## Crystals that contain tin: maximum zone-centre phonon frequency without LO shift, volume per atom and minimum optical phonon frequency

For 17 crystals that contain tin, the maximum zone-centre phonon frequency without LO shift, volume per atom and minimum optical phonon frequency were calculated with MACE-MPA-0+D3(BJ) in MACE and are given in the table.

```
crystal	structure	max. phonon at Γ, no LO shift (cm⁻¹)	volume per atom (Å³)	min. optical phonon at Γ (cm⁻¹)
HfSi2SnO8	P3m1	1096.9	22.3	-213.0
Mg2SiSnO6	Cm	844.0	10.7	-44.7
MgGe2SnN4	Cm	803.0	13.3	-110.0
CaTi2SnO6	P4/mmm	797.6	11.8	-181.0
KYSn2O6	Amm2	754.7	13.4	-58.6
BaHf2SnO6	Amm2	724.4	14.6	-65.5
Ba2SrSn3O9	Cmmm	722.8	14.1	44.9
BaTiSnPbO6	I-4	721.7	13.2	-41.2
MgSnO3	R32	655.8	11.4	189.6
MgZn2SnO4	P-42m	445.3	13.7	72.8
MoSnS4	P-6m2	425.1	19.5	27.2
HfSn2S6	C2/m	336.0	22.0	44.5
ZnSnAsP	I2_12_12_1	323.6	23.8	75.0
HfSnSe2S2	Pm	302.1	23.8	55.4
Na2MgSn	P6_3/mmc	232.8	26.0	54.6
GeSn4Se10	P-3m1	226.2	25.0	11.3
GeSnSe4	P-42_1m	186.6	25.3	-60.1
```

The maximum zone-centre phonon frequency without LO shift mostly decreases as the volume per atom increases. HfSi2SnO8 does not follow this tendency. Compared with MgSnO3, it has the larger volume per atom (22.3 Å³ against 11.4 Å³), but the higher maximum zone-centre phonon frequency without LO shift (1096.9 cm⁻¹ against 655.8 cm⁻¹). Despite almost equal values of volume per atom, 22.3 Å³ for HfSi2SnO8 and 22.0 Å³ for HfSn2S6, the maximum zone-centre phonon frequency without LO shift is 1096.9 cm⁻¹ for the one and 336.0 cm⁻¹ for the other. Imaginary phonon frequencies are listed as negative values. Where one occurs, the structure is not stable in the form given.